### Crystals that contain barium, with density and volume per atom

Given below are density and volume per atom of 13 crystals that contain barium, as calculated with PBE using VASP 6.6.1. The mean atomic mass is given by the chemical formula alone and was not calculated.

| crystal | structure | density (g/cm³) | volume per atom (Å³) | mean atomic mass (u) |
|---|---|---|---|---|
| BaNa3 | P6/mmm | 1.85 | 46.26 | 52 |
| BaSr2 | P6_3/mmc | 3.02 | 57.36 | 104 |
| BaLaS | P4/mmm | 3.03 | 56.29 | 103 |
| BaCr | rock salt | 3.77 | 41.71 | 95 |
| Ba7O | R-3m | 3.86 | 52.54 | 122 |
| Ba7O | Fm-3m | 3.87 | 52.36 | 122 |
| Ba2Be | P4/nmm | 3.90 | 40.30 | 95 |
| Ba4Er | P-43m | 4.06 | 58.61 | 143 |
| Ba4Er | R3m | 4.13 | 57.66 | 143 |
| BaTe | rock salt | 4.94 | 44.53 | 132 |
| BaNd | Fd-3m | 5.13 | 45.56 | 141 |
| Ba3Hf | P6_3/mmc | 5.49 | 44.66 | 148 |
| BaSn2 | P-3m1 | 5.65 | 36.73 | 125 |

The highest density is found for BaSn2 (5.65 g/cm³), the lowest for BaNa3 (1.85 g/cm³). Where the density is higher, the mean atomic mass is usually higher as well. Compare BaSn2 (density 5.65 g/cm³, mean atomic mass 125 u) with Ba4Er (P-43m) (density 4.06 g/cm³, mean atomic mass 143 u). BaSn2 has the higher density, yet the lower mean atomic mass. Ba4Er (P-43m) is less dense than BaSn2, although its atoms are heavier. This is explained by the room they take up: the volume per atom is 58.61 Å³ for Ba4Er (P-43m) against 36.73 Å³ for BaSn2. Density is mean atomic mass divided by volume per atom.